### Crystals that contain aluminium: Poisson's ratio, shear modulus, Debye temperature and volume per atom

We calculate the Poisson's ratio, shear modulus, Debye temperature and volume per atom of 8 crystals that contain aluminium with PBE, using VASP, and collect the results below.

```
crystal,Poisson's ratio,shear modulus (GPa),elastic Debye temperature (K),volume per atom (Å³)
Al3Ga3Sb3As2P (P31m),0.25,34.28,309.81,26.12
Al3InAs4 (P-43m),0.26,35.44,331.99,24.89
AlGaIn2AsP3 (Cm),0.26,36.80,337.18,24.13
Al4AsP3 (Cm),0.26,45.22,490.35,21.49
Ti2Al3 (R-3m),0.26,53.72,507.49,16.93
TaAlFe2 (Heusler),0.24,139.80,518.84,12.88
Al5Ni3Cu2 (P4/mmm),0.30,67.18,487.12,12.58
BeAl2Ni3 (P-3m1),0.34,58.55,470.15,11.17
```

At 26.12 Å³, the volume per atom of Al3Ga3Sb3As2P is the largest in the set. BeAl2Ni3 has the smallest, 11.17 Å³. A larger volume per atom usually goes with a lower shear modulus in this set.

Compare TaAlFe2 and BeAl2Ni3. The volume per atom of TaAlFe2 is larger, 12.88 Å³ against 11.17 Å³, yet its shear modulus of 139.80 GPa is higher than the 58.55 GPa of BeAl2Ni3. For the 4 crystals that contain arsenic, the volume per atom averages 24.16 Å³. The rest average 13.39 Å³.